The 13 crystals that contain hafnium in the table are listed with their volume per atom and band gap. These were obtained from calculations with BLYP in SIESTA.

| crystal | structure | volume per atom (Å³) | band gap (eV) |
|---|---|---|---|
| HfIr | CsCl type | 18.369 | 0.0 |
| HfSi | Pnma | 17.915 | 0.0 |
| BaHfSi3O9 | P-6c2 | 14.912 | 4.7 |
| HfMn4Al8 | I4/mmm | 14.682 | 0.0 |
| ZrHfO4 | P2_1/c | 13.281 | 3.5 |
| HfO2 | P2_1/c | 12.140 | 4.0 |
| Hf3SnO8 | Amm2 | 12.025 | 2.3 |
| ZrHfO4 | P-4m2 | 11.902 | 4.2 |
| HfO2 | P4_2/nmc | 11.780 | 4.6 |
| HfTiAlCuO6 | R3 | 10.972 | 1.1 |
| HfWO4 | P4/mmm | 10.906 | 0.0 |
| HfB2 | P6/mmm | 10.318 | 0.0 |
| ZrHfV4H8 | I-4 | 8.623 | 0.0 |

In this table, the volume per atom and the band gap show no clear relation. Compare Hf3SnO8 and ZrHfO4 (P-4m2): volume per atom 12.025 Å³ and 11.902 Å³, band gap 2.3 eV and 4.2 eV. The first pair is close, the second is not.